## Films that contain carbon compared by work function and density of states near the Fermi level

The table lists the work function and density of states near the Fermi level of 11 films that contain carbon, calculated with PBEsol in Quantum ESPRESSO.

| crystal | crystal structure | film | work function (eV) | DOS within 0.2 eV of the Fermi level (states/eV per atom) |
|---|---|---|---|---|
| LiB2C4(010) | Amm2 | 3.9 Å | 5.25 | 0.5 |
| MoSiC2(10-10) | P6_3mc | 8.0 Å | 4.57 | 0.4 |
| HfTi2C3(001) | – | 13 Å, Hf at the surface | 4.14 | 0.2 |
| LaC2(001) | I4/mmm | 6.5 Å | 4.13 | 0.3 |
| Hf3C2N(001) | Immm | 4.8 Å | 3.84 | 0.6 |
| Zr2AlC(10-10) | P6_3/mmc | 8.5 Å | 3.84 | 0.6 |
| NbWC(11-20) | P3m1 | 4.6 Å | 3.76 | 0.9 |
| HfTiC(010) | Cmmm | 11.5 Å | 3.55 | 0.7 |
| ZrHf2CN(11-20) | R3m | 6.5 Å | 3.38 | 0.8 |
| Ti2C(11-20) | R-3m | 4.6 Å | 3.31 | 1.2 |
| ZrTi2C(11-20) | P6_3/mmc | 6.1 Å | 3.28 | 1.2 |

Crystals with a higher density of states near the Fermi level mostly have a smaller work function. LiB2C4(010) and HfTi2C3(001) go against this: LiB2C4(010) has the higher density of states near the Fermi level (0.5 states/eV per atom against 0.2 states/eV per atom), yet its work function is larger (5.25 eV against 4.14 eV). The largest work function belongs to LiB2C4(010) (5.25 eV) and the smallest to ZrTi2C(11-20) (3.28 eV).